Mean nearest-neighbour distance and surface energy of films that contain nitrogen

For 13 films that contain nitrogen, the mean nearest-neighbour distance and surface energy given here were calculated with PET-OMAD-S, using UPET 0.3.1.

```
crystal         crystal structure    film  mean nearest-neighbour distance (Å)  surface energy (J/m²)
MoN(10-10)               P6_3/mmc   9.9 Å                                 2.11                  1.806
Ge3N4(0001)                P6_3/m   4.6 Å                                 1.78                  2.165
WN(11-20)                 WC type  14.2 Å                                 2.14                  1.871
TiNbCN(11-20)                P3m1   8.9 Å                                 2.08                  2.454
HfMoN2(11-20)               P-6m2   8.9 Å                                 2.10                  1.657
Ga2InN3(100)               Cmc2_1  14.9 Å                                 1.95                  1.706
ZrAlMoN3(110)                I4mm   6.5 Å                                 2.03                  1.272
TaN(10-10)              NiAs type   5.1 Å                                 2.12                  2.034
Zr2HfN3(10-10)              P-3m1  11.1 Å                                 2.16                  2.789
Ga3As2N(11-20)               P3m1   3.7 Å                                 2.13                  0.265
Y4HfN5(110)                  I4/m  10.7 Å                                 2.26                  1.744
HfTiN2(010)                  C2/m   9.3 Å                                 2.08                  2.805
TaNbN2(11-20)               P-6m2   8.8 Å                                 2.13                  2.924
```

Y4HfN5(110) shows the largest mean nearest-neighbour distance in the table (2.26 Å), while the smallest belongs to Ge3N4(0001) (1.78 Å). For the crystals listed, the mean nearest-neighbour distance and the surface energy appear to be unrelated in any clear way. A similar mean nearest-neighbour distance does not mean a similar surface energy here: TaN(10-10) and Ga3As2N(11-20) have mean nearest-neighbour distances of 2.12 Å and 2.13 Å, but surface energies of 2.034 J/m² and 0.265 J/m².